**Table of density of states near the Fermi level and work function for films with (100) faces**

The table below gives calculated density of states near the Fermi level and work function for 11 films with (100) faces, obtained with r2SCAN as implemented in VASP. All structures were relaxed with PBE in an earlier step, and were not relaxed again for these calculations.

| crystal | crystal structure | film | DOS within 0.2 eV of the Fermi level (states/eV per atom) | work function (eV) |
|---|---|---|---|---|
| CoNiIrSi6(100) | I4mm | 5.8 Å | 0.35 | 4.985 |
| PdSe2(100) | Pa-3 | 9.3 Å | 0.39 | 4.966 |
| NiRuGe2(100) | P2_1 | 9.5 Å | 0.51 | 4.442 |
| V2Ga5(100) | P4/mbm | 13.5 Å | 0.61 | 4.375 |
| VWN2(100) | Imm2 | 5.7 Å | 0.64 | 4.593 |
| RhIrO4(100) | Cmmm | 12.8 Å | 0.65 | 6.567 |
| LaIr2Si2(100) | I4/mmm | 4.1 Å | 0.66 | 4.091 |
| TiNi(100) | Cmcm | 11.2 Å | 0.78 | 3.109 |
| TaRuN(100) | P4/nmm | 4.5 Å | 0.90 | 4.391 |
| Zr2Zn(100) | – | 8 Å, Zn at the surface | 1.06 | 3.424 |
| HfW(100) | Cmmm | 8.3 Å | 1.12 | 3.631 |

HfW(100) has the highest density of states near the Fermi level of all entries, at 1.12 states/eV per atom. At the other end is CoNiIrSi6(100), with 0.35 states/eV per atom. As a rule, though not without exception, a higher density of states near the Fermi level is accompanied by a smaller work function in this set. One counter-example is RhIrO4(100), whose density of states near the Fermi level of 0.65 states/eV per atom is higher than the 0.51 states/eV per atom of NiRuGe2(100). Even so, its work function is larger, at 6.567 eV compared with 4.442 eV.